The table lists the net spin moment per atom and density of states near the Fermi level of 7 crystals that contain sulfur, calculated with rev-vdW-DF2 in VASP. Relaxation of the structures was done separately, with PBE+D3(BJ). Mean atomic masses are taken from the formulas, not from the calculations.

| crystal | structure | mean atomic mass (u) | net moment per atom (μB) | DOS within 0.2 eV of the Fermi level (states/eV per atom) |
|---|---|---|---|---|
| VMoS4 | P-6m2 | 45.9 | 0.11 | 0.36 |
| ReSnTe2S2 | P-6m2 | 104.0 | 0.00 | 0.57 |
| Cr2MoS6 | C2/m | 43.6 | 0.26 | 0.53 |
| NbVSnS6 | Cm | 50.5 | 0.09 | 0.47 |
| VWSe2S2 | P3m1 | 76.1 | 0.13 | 0.33 |
| ReWSeS3 | P3m1 | 90.9 | 0.04 | 0.56 |
| VS2 | P6_3/mmc | 38.4 | 0.24 | 0.57 |

The net spin moment per atom mostly falls as the mean atomic mass rises: a higher mean atomic mass tends to mean a smaller net spin moment per atom. Exceptions exist. For Cr2MoS6, the mean atomic mass is 43.6 u and the net spin moment per atom 0.26 μB, for VS2 they are 38.4 u and 0.24 μB, so the mean atomic mass of Cr2MoS6 is higher while its net spin moment per atom is larger. The net spin moment per atom is largest for Cr2MoS6 and smallest for ReSnTe2S2, at 0.26 μB and 0.00 μB. Not all of these crystals need be makeable, and calculations of this kind cannot tell. Some exist only on paper.